Below are 19 crystals of three elements. Their static permittivity and isotopically pure lattice thermal conductivity at 300 K come from PBEsol calculations carried out in VASP 6.6.1.

\begin{tabular}{lrrr}
\hline
crystal & structure & static relative permittivity & lattice thermal conductivity at 300 K, single isotopes (W/(m K)) \\
\hline
Mg2SeS & P3m1 & 7.08 & 15 \\
TiPtSi & half-Heusler & 22.95 & 33 \\
ZrCoAs & half-Heusler & 26.63 & 23 \\
TiSiO4 & I-4m2 & 14.27 & 24 \\
Li6SeS2 & I4/mmm & 7.59 & 8 \\
Al2GaN3 & P-3m1 & 25.32 & 20 \\
Al2Se2S & Imm2 & 8.72 & 10 \\
Sr6TiO8 & Fm-3m & 21.37 & 4 \\
Na6SeS2 & I4/mmm & 6.99 & 3 \\
Be4Te3Se & P-43m & 8.48 & 74 \\
BPSe4 & I-4 & 10.11 & 6 \\
ScInO3 & R32 & 16.37 & 10 \\
HfSn3O8 & Cmmm & 14.47 & 26 \\
Mg3ZnSe4 & P-43m & 7.99 & 13 \\
Mg2ZnO3 & I4/mmm & 13.74 & 19 \\
Li2SnN2 & P-3m1 & 16.93 & 12 \\
Sr2TiO4 & I4/mmm & 59.30 & 5 \\
RbScO2 & R-3m & 18.83 & 7 \\
MgAl2S4 & spinel & 10.43 & 11 \\
\hline
\end{tabular}

No clear link between static permittivity and isotopically pure lattice thermal conductivity at 300 K can be seen in these values.